# Screening crystals of space group P4/nmm by Debye temperature, volume per atom and elastic constant C13

For each of 9 crystals of space group P4/nmm, we calculated the Debye temperature, volume per atom and elastic constant C13 with r2SCAN, using the unnamed plane-wave code.

```
crystal  elastic Debye temperature (K)  volume per atom (Å³)  C13 (GPa)
KMgBi                            183.4                33.652       12.3
HfSiS                            453.9                16.623       81.7
RbMgBi                           160.7                35.999       11.3
NbPO5                            563.6                12.143       56.6
NaMgBi                           192.4                28.896       13.6
LaAuSb2                          189.7                26.481       52.4
CaClF                            394.9                17.126       44.1
ZrNiP2                           505.5                14.471      114.9
CsMgBi                           139.3                38.685        9.7
```

On the whole, the larger the volume per atom, the lower the elastic constant C13. HfSiS goes against the trend when set beside NbPO5. Its volume per atom is larger, 16.623 Å³ against 12.143 Å³, while its elastic constant C13 is higher, 81.7 GPa against 56.6 GPa. ZrNiP2 has the highest elastic constant C13 in the set, at 114.9 GPa, while the lowest elastic constant C13 belongs to CsMgBi, at 9.7 GPa. Down the group, the elastic constant C13 falls at each step: NaMgBi 13.6 GPa, KMgBi 12.3 GPa, RbMgBi 11.3 GPa, CsMgBi 9.7 GPa. Among the crystals that contain magnesium, 4 in number, the mean elastic constant C13 is 11.7 GPa, against 69.9 GPa among the others.